Calculations with rigid-ion Morse in LAMMPS 22 Jul 2025 provided the transverse speed of sound and shear modulus of 15 crystals that contain titanium, which are summarized in the table below. The mean atomic mass requires no calculation of the crystal. It is obtained from the formula alone.

```
crystal,structure,mean atomic mass (u),transverse speed of sound (km/s),shear modulus (GPa)
MgTiO3,C2/m,24.0,3.28,38
ZrTiCoNiO6,R3,35.3,3.61,68
ZrTiMn2O6,R3,34.5,3.72,66
BaTiO3,cubic perovskite,46.6,3.81,88
TiSiO4,Pmc2_1,23.3,3.85,30
TiMnNiO4,Imma,32.2,3.87,72
Zr3TiO8,C222,37.5,3.90,70
BaSr2Ti2SnO9,P3m1,44.7,3.96,91
BaSr2Ti3O9,P-3m1,40.0,4.14,92
Zr2TiSiO8,I-4m2,32.2,4.26,83
Mg2ZrTi3O10,Cm,27.7,4.38,72
Zr4TiSn3O16,Pmm2,42.7,4.45,115
Ca2ZrTiO6,P4mm,31.5,4.48,82
Ti2GeSnO8,P-1,34.6,4.97,134
TiSiGe2O8,Cmmm,29.1,5.42,151
```

- The transverse speed of sound and the shear modulus tend to rise together: a higher transverse speed of sound usually comes with a higher shear modulus.
- Against this trend, Ca2ZrTiO6 has a higher transverse speed of sound than BaSr2Ti3O9 (4.48 km/s versus 4.14 km/s), and still the shear modulus of Ca2ZrTiO6 is lower: 82 GPa against 92 GPa.
- The highest transverse speed of sound in the table belongs to TiSiGe2O8, at 5.42 km/s, and the lowest to MgTiO3, at 3.28 km/s.